## Single layers compared by minimum direct gap and ionisation energy

The table lists the minimum direct gap and ionisation energy of 10 single layers, calculated with HSEsol in VASP. The geometries were taken from earlier relaxations with PBE+D3(BJ).

| crystal | minimum direct gap (eV) | ionisation energy (eV) |
|---|---|---|
| Zn2AsBr | 0.9 | 4.7 |
| ZrHfSe4 | 1.0 | 6.0 |
| AsP | 1.4 | 5.0 |
| In2S3 | 2.0 | 7.5 |
| ZrS2 | 2.5 | 7.0 |
| GaTe | 2.6 | 5.8 |
| GaSe | 3.0 | 6.4 |
| NiO2 | 3.1 | 9.8 |
| MgAl2H8 | 6.0 | 8.7 |
| MgCl2 | 7.4 | 9.2 |

Crystals with a higher ionisation energy mostly also have a larger minimum direct gap. In2S3 has a higher ionisation energy than GaTe (7.5 eV against 5.8 eV), but its minimum direct gap is smaller (2.0 eV against 2.6 eV). Of all crystals in the table, NiO2 has the highest ionisation energy, at 9.8 eV. Zn2AsBr has the lowest, at 4.7 eV.